# Table of substitution energy and density of states near the Fermi level for point defects in crystals that contain aluminium

Calculated values of substitution energy and density of states near the Fermi level are given below for 9 point defects in crystals that contain aluminium. All calculations were performed with PBEsol in GPAW 26.7.0.

| crystal | crystal structure | defect | substitution energy (eV) | DOS within 0.4 eV of the Fermi level (states/eV per atom) |
|---|---|---|---|---|
| Al2Bi2Te3 | R-3m | Br-doped, cell of 28 atoms | -0.7 | 0.262 |
| Li9Al4 | C2/m | Hg-doped, cell of 26 atoms | -0.6 | 0.288 |
| AlBSb2 | P3m1 | Te-doped, cell of 36 atoms | 0.8 | 0.170 |
| Al2CuIr | Cmme | In-doped, +1.2% biaxial strain in the (010) plane, cell of 32 atoms | 1.6 | 0.090 |
| Al | P6_3/mmc | Pb-doped, +2% biaxial strain in the (0001) plane, cell of 36 atoms | 1.3 | 0.414 |
| Ti2Al9W | P4/mmm | Zr-doped, cell of 24 atoms | -0.3 | 0.577 |
| Mg2Al5 | I4/mmm | Ag-doped, cell of 35 atoms | -0.2 | 0.370 |
| Al3Co | Cu3Au type | Si-doped, cell of 32 atoms | 0.4 | 0.412 |
| La3Al11 | Immm | Sn-doped, cell of 28 atoms | 0.0 | 0.409 |

The density of states near the Fermi level ranges from 0.090 states/eV per atom for In-doped Al2CuIr to 0.577 states/eV per atom for Zr-doped Ti2Al9W. In these data, the substitution energy gives no clear indication of the density of states near the Fermi level.

The defect energies refer to the pure elements as the source and sink of exchanged atoms. The defects are neutral.